Crystals of space group I-4: density, lattice parameter a and band gap

The density, lattice parameter a and band gap in the following table were computed in VASP 6.6.1 with optB86b-vdW, for 11 crystals of space group I-4. The mean atomic mass in the table is not a result of the calculations. It follows directly from the formula.

| crystal | density (g/cm³) | a (Å) | band gap (eV) | mean atomic mass (u) |
|---|---|---|---|---|
| AlGaInBiSb4 | 5.48 | 6.43 | 0.0 | 113 |
| ZrHfV4H8 | 7.00 | 5.40 | 0.0 | 34 |
| Si2GeSnN4 | 4.95 | 5.22 | 0.0 | 38 |
| Be2SiSnP4 | 3.28 | 5.26 | 0.9 | 36 |
| LiAgB2Te4 | 5.66 | 6.13 | 1.4 | 81 |
| LiAgB2Se4 | 5.07 | 5.74 | 1.9 | 57 |
| Al2GaInN4 | 5.12 | 4.59 | 2.0 | 37 |
| LiAgB2S4 | 3.56 | 5.42 | 2.1 | 33 |
| LiAgB2O4 | 4.85 | 4.52 | 2.6 | 25 |
| LaYV2O8 | 5.02 | 5.12 | 2.7 | 38 |
| BAsO4 | 3.62 | 4.48 | 4.3 | 25 |

As a rule, a larger lattice parameter a goes with a higher mean atomic mass in this table, with some exceptions. Compare LiAgB2S4 and LaYV2O8: the lattice parameter a is larger for LiAgB2S4 (5.42 Å, against 5.12 Å), but the mean atomic mass is lower (33 u, against 38 u). If you separate the 3 crystals that contain oxygen from the others, the mean lattice parameter a comes to 4.71 Å for them and 5.52 Å for the rest.